Crystals of three elements and their calculated minimum optical phonon frequency, maximum zone-centre phonon frequency without LO shift and minimum direct gap

Using PBEsol in Quantum ESPRESSO 7.5, we obtain the minimum optical phonon frequency, maximum zone-centre phonon frequency without LO shift and minimum direct gap of 18 crystals of three elements. The table below lists the results.

<table>
<tr><th>crystal</th><th>structure</th><th>min. optical phonon at Γ (cm⁻¹)</th><th>max. phonon at Γ, no LO shift (cm⁻¹)</th><th>minimum direct gap (eV)</th></tr>
<tr><td>B3PN2</td><td>I-4m2</td><td>349.88</td><td>1036.30</td><td>1.5</td></tr>
<tr><td>NaCoO2</td><td>R-3m</td><td>198.62</td><td>578.97</td><td>0.8</td></tr>
<tr><td>CuRhO2</td><td>R-3m</td><td>136.92</td><td>691.27</td><td>1.0</td></tr>
<tr><td>Mg2ZnS3</td><td>P-3m1</td><td>97.30</td><td>378.49</td><td>2.1</td></tr>
<tr><td>SrCa2N2</td><td>P-3m1</td><td>81.29</td><td>396.22</td><td>1.8</td></tr>
<tr><td>Rb2NiF6</td><td>Fm-3m</td><td>79.37</td><td>634.92</td><td>1.8</td></tr>
<tr><td>La2Br3Cl3</td><td>P-6</td><td>77.39</td><td>230.49</td><td>3.6</td></tr>
<tr><td>BiSbO4</td><td>Cmmm</td><td>63.77</td><td>677.57</td><td>1.9</td></tr>
<tr><td>TaCu3Te4</td><td>P-43m</td><td>60.35</td><td>226.25</td><td>1.5</td></tr>
<tr><td>TaNbO5</td><td>Pmc2_1</td><td>53.80</td><td>1012.44</td><td>2.7</td></tr>
<tr><td>AgBiO2</td><td>R-3m</td><td>52.75</td><td>553.04</td><td>2.0</td></tr>
<tr><td>SrCu2O2</td><td>I4_1/amd</td><td>50.72</td><td>615.76</td><td>1.7</td></tr>
<tr><td>Al3InSb4</td><td>P-43m</td><td>47.07</td><td>320.05</td><td>0.9</td></tr>
<tr><td>Cs2HgSe</td><td>Heusler</td><td>38.44</td><td>79.88</td><td>1.9</td></tr>
<tr><td>Zn3CdTe4</td><td>P3m1</td><td>27.21</td><td>194.52</td><td>0.9</td></tr>
<tr><td>ZnSnO3</td><td>Amm2</td><td>-26.74</td><td>722.48</td><td>0.4</td></tr>
<tr><td>MgPbO2</td><td>P4/nmm</td><td>-96.87</td><td>638.57</td><td>1.8</td></tr>
<tr><td>HfSn3O8</td><td>I-42m</td><td>-120.18</td><td>716.74</td><td>1.9</td></tr>
</table>

The table shows no clear relation between the minimum direct gap and the maximum zone-centre phonon frequency without LO shift. La2Br3Cl3 has the largest minimum direct gap in the table, 3.6 eV, and ZnSnO3 has the smallest, 0.4 eV. The table lists imaginary phonon frequencies as negative numbers. Any negative value therefore marks a structure that is not stable in this form.